Computed values for crystals that contain carbon: minimum direct gaps

For 17 crystals that contain carbon, we collect here the minimum direct gaps as calculated with r2SCAN using GPAW. The geometries were taken from an earlier relaxation carried out with PBEsol. Unlike the other columns, the mean atomic mass comes from the formula alone rather than from the calculations.

```
crystal,mean atomic mass (u),minimum direct gap (eV)
SiC7 (P3m1),14,3.5
CO2 (P3_221),15,7.2
SiC2 (P-3m1),17,2.4
Si3CO8 (C2),19,6.7
SiC (P3m1),20,2.6
SiC (Pnnm),20,2.2
CaC2 (I4/mmm),21,2.6
Al2CS (R3m),25,2.2
TiSiC2 (R3m),25,1.7
Si5PbC6 (P3m1),35,1.2
ZrSiC2 (R3m),36,1.3
Mg3TeC (Pm-3m),43,1.2
CdCS3 (R-3c),44,1.7
NbGaC2 (P6_3mc),47,1.2
TiSnC2 (P-4m2),48,2.0
HfSiC2 (R3m),58,1.6
Rb2PdC2 (P-3m1),60,1.7
```

The series TiSiC2 1.7 eV, ZrSiC2 1.3 eV, HfSiC2 1.6 eV shows no steady trend in the minimum direct gap as one element moves down its group. The minimum direct gap and the mean atomic mass tend to run counter to each other, with a larger minimum direct gap generally accompanied by a lower mean atomic mass. Not every crystal follows this pattern. Compare TiSnC2 and Si5PbC6, whose minimum direct gap values are 2.0 eV and 1.2 eV, respectively. Although the minimum direct gap of TiSnC2 is larger, its mean atomic mass (48 u) is higher than that of Si5PbC6 (35 u). The tendency fails for Rb2PdC2 and Mg3TeC too. Here Rb2PdC2 is the one with the larger minimum direct gap, 1.7 eV as opposed to 1.2 eV, while its mean atomic mass is higher than that of Mg3TeC (60 u and 43 u).